### Results: maximum atomic spin moment, work function and density of states near the Fermi level of films that contain iron

In the table, 8 films that contain iron are listed together with their maximum atomic spin moment, work function and density of states near the Fermi level, obtained from LDA calculations performed in VASP. The geometries were taken from an earlier relaxation with PBEsol.

| crystal | crystal structure | film | max. spin moment of an atom (μB) | work function (eV) | DOS within 0.2 eV of the Fermi level (states/eV per atom) |
|---|---|---|---|---|---|
| Fe2O3(0001) | R-3c | 6.6 Å | 3.4 | 4.7 | 0.999 |
| FeRu2Pb(110) | Heusler | 11.0 Å | 3.0 | 4.7 | 1.190 |
| Fe4Co(001) | I4/mmm | 7.0 Å | 2.8 | 4.3 | 1.271 |
| Fe2NiPt(110) | Pmmm | 8.5 Å | 2.8 | 5.4 | 0.996 |
| FeNi(100) | P4/nmm | 7.3 Å | 2.7 | 4.7 | 1.317 |
| FeGe(10-10) | P6/mmm | 15.6 Å | 1.3 | 4.8 | 1.010 |
| Fe2TeSe(100) | Pmmn | 3.9 Å | 1.0 | 4.7 | 1.016 |
| FeB4(010) | Pnnm | 7.9 Å | 0.3 | 6.0 | 0.362 |

An inverse relation between density of states near the Fermi level and work function is observed: a higher density of states near the Fermi level mostly goes with a smaller work function. A counterexample is FeNi(100), whose density of states near the Fermi level (1.317 states/eV per atom) is higher than that of Fe4Co(001) (1.271 states/eV per atom) but whose work function (4.7 eV) is larger than the value for Fe4Co(001) (4.3 eV). Of the crystals listed, FeNi(100) has the highest density of states near the Fermi level, 1.317 states/eV per atom, and FeB4(010) has the lowest density of states near the Fermi level, 0.362 states/eV per atom.